# Table of crystals that contain magnesium with formation energy, density and mean nearest-neighbour distance

The table lists the formation energy, density and mean nearest-neighbour distance of 19 crystals that contain magnesium. All values were calculated with MACE-MPA-0 in MACE.

```
crystal	formation energy (eV/atom)	density (g/cm³)	mean nearest-neighbour distance (Å)
MgCu2O4 (I4_1/a)	-1.246	5.1	1.90
Mg2TiO4 (Imma)	-3.019	3.4	1.99
MgZn2O3 (P6_3mc)	-1.970	4.6	2.00
MgZn6SnO8 (Cm)	-1.615	5.2	2.01
Mg3ZnO4 (Imm2)	-2.471	3.7	2.01
MgCdPb2O4 (Pm)	-1.518	6.5	2.11
Mg4ZnO5 (Immm)	-2.557	4.1	2.12
Sr2MgTeO6 (Fm-3m)	-2.472	5.5	2.13
MgNiPI (Pmm2)	-0.344	4.0	2.38
MgMn4S6 (R-3)	-0.709	3.7	2.48
MgZnHg2S4 (Pmm2)	-0.609	5.3	2.48
LaLuMgS4 (I4mm)	-1.622	5.0	2.48
Mg3Zn2S5 (Immm)	-1.050	3.5	2.56
Ca2MgS3 (Immm)	-1.882	2.6	2.72
MgZn2 (cubic Laves)	-0.120	5.2	2.75
Mg3Te2Se (P-3m1)	-0.939	4.6	2.89
Mg2Pb (antifluorite)	-0.049	5.1	2.99
Mg2Sc (P6_3/mmc)	0.023	2.2	3.20
YMg2 (P6_3/mmc)	0.036	2.9	3.28
```

The formation energy and the mean nearest-neighbour distance tend to rise together. There may be exceptions. Compare MgCu2O4 with Sr2MgTeO6. MgCu2O4 has a formation energy of -1.246 eV/atom, Sr2MgTeO6 one of -2.472 eV/atom. Still, MgCu2O4 has a smaller mean nearest-neighbour distance, with 1.90 Å against 2.13 Å. MgNiPI and Ca2MgS3 also depart from the tendency: MgNiPI has the higher formation energy (-0.344 eV/atom against -1.882 eV/atom), yet its mean nearest-neighbour distance is smaller (2.38 Å against 2.72 Å). Split the table into two groups. The 8 crystals that contain oxygen have a mean formation energy of -2.108 eV/atom. The rest have a mean of -0.660 eV/atom.